The table below lists the mean nearest-neighbour distance and band gap of 17 sheets that contain selenium, calculated with PBE in CP2K 2026.2.

```
crystal,mean nearest-neighbour distance (Å),band gap (eV)
Sn3Se2S2O2,2.385,1.55
TiWSe2S2,2.464,0.00
Hf2ReSe3S3,2.481,0.00
Hf2TiSe3S3,2.522,0.37
Nb3WSe4S4,2.494,0.00
FeSe,2.316,0.00
Mo3SeS5,2.438,1.59
Nb2MoSeS5,2.462,0.00
W3Se4S2,2.475,1.63
W2MoSeS5,2.431,1.65
Sn2SeS,2.673,1.15
WMoTe2Se2,2.630,0.18
ZrPtSeS3,2.457,0.94
GaSnSbSe4,2.804,0.37
Nb3Se2S4,2.503,0.00
BiSb3Se6,2.834,0.59
Bi2Sb2Te2SeS3,2.788,0.98
```

Comparing the band gap with the mean nearest-neighbour distance, there is no clear relation between them for this set of crystals. The 3 crystals that contain niobium have a mean band gap of 0.00 eV, the others one of 0.79 eV.